For 14 elemental crystals, the transverse speed of sound, density and volume per atom were calculated with WC using SIESTA 5.4.2. The results are tabulated below.

```
crystal,transverse speed of sound (km/s),density (g/cm³),volume per atom (Å³)
Si (P6_3/mmc),5.1,2.3,20.371
Si (diamond),5.1,2.3,20.390
Ag (fcc),1.9,10.6,16.873
C (P6_3/mmc),12.2,3.5,5.769
Ag (P6_3/mmc),1.7,10.6,16.859
Mo (bcc),3.5,10.3,15.506
Co (fcc),3.4,9.3,10.482
Fe (hcp),4.6,9.4,9.890
Au (fcc),1.2,18.8,17.407
Pd (P6_3/mmc),1.9,12.1,14.652
Se (P3_221),2.1,5.4,24.402
C (diamond),12.1,3.5,5.742
Ni (fcc),3.1,9.3,10.479
Ta (bcc),2.0,17.0,17.704
```

Of the crystals in the table, C (P6_3/mmc) had the highest transverse speed of sound (12.2 km/s) and Au the lowest transverse speed of sound (1.2 km/s). In most cases, a crystal with a higher density showed a lower transverse speed of sound. Against this tendency, the transverse speed of sound of Mo (3.5 km/s) was higher than that of Se (2.1 km/s), even though Mo had the higher density (10.3 g/cm³ against 5.4 g/cm³). The comparison of Ta with Ag (P6_3/mmc) likewise gave an exception. With 17.0 g/cm³, Ta had the higher density (10.6 g/cm³ for Ag (P6_3/mmc)), but its transverse speed of sound (2.0 km/s) was higher than that of Ag (P6_3/mmc) (1.7 km/s).